Density and elastic constant C44 of crystals that contain antimony

This entry holds the density and elastic constant C44 of 15 crystals that contain antimony, as calculated with PET-MAD-S 1.6 in UPET 0.3.1.

```
crystal              density (g/cm³)  C44 (GPa)
GaIn2B3Sb6 (P3m1)              5.957      27.34
InBSbP (P3m1)                  5.324      27.80
LiTa2SbN4 (I-4m2)             10.406      49.91
In4Sb3N (P-4m2)                6.026      28.49
In6SbAs3N2 (P3m1)              5.980      22.95
Al3InSb4 (P-4m2)               4.599      32.29
GaPb2SbO6 (P4/mmm)             9.271      84.27
Ga5Sb4As (I-4m2)               5.472      42.15
Pt4Pb7Sb (R3)                 12.748      12.63
Ba2InSbO6 (P4/mmm)             6.972      69.84
K2Pb2SbP (P3m1)                5.178      18.15
AlSb (zinc blende)             4.178      34.97
Ga2In2SbAsP2 (P3m1)            5.077      24.67
CaAg4SbP (R3m)                 7.149      13.36
LaYSb2 (P4/mmm)                5.995      20.34
```

Across these crystals, the density does not follow the elastic constant C44 in any obvious way. Pt4Pb7Sb has the highest density here, at 12.748 g/cm³, and AlSb the lowest, at 4.178 g/cm³.